Calculations with PBEsol in VASP 6.6.1 supply the work function and mean nearest-neighbour distance of 8 films that contain bismuth, and these values make up the table below.

| crystal | crystal structure | film | work function (eV) | mean nearest-neighbour distance (Å) |
|---|---|---|---|---|
| LaBiSe2O(100) | P4/nmm | 6.2 Å | 3.6 | 2.535 |
| Pd2PtBi3(11-20) | R-3c | 3.7 Å | 4.7 | 2.737 |
| MnBi(10-10) | NiAs type | 14.6 Å | 4.4 | 2.778 |
| Ge2BiSbTe5(010) | Cm | 9.1 Å | 4.6 | 2.804 |
| Bi2Sb3(11-20) | – | 11 Å, Bi at the surface | 4.0 | 2.913 |
| AuSnBi(111) | – | 8 Å, Sn at the surface | 4.1 | 3.003 |
| Ga2Pb3Bi5(110) | – | 12 Å, Ga at the surface | 4.0 | 3.270 |
| Na2CdBi3(110) | – | 14 Å, Cd at the surface | 4.3 | 3.326 |

The mean nearest-neighbour distance is largest for Na2CdBi3(110), which reaches 3.326 Å, and smallest for LaBiSe2O(100), which has 2.535 Å. In this table, the mean nearest-neighbour distance and the work function show no clear relation to each other.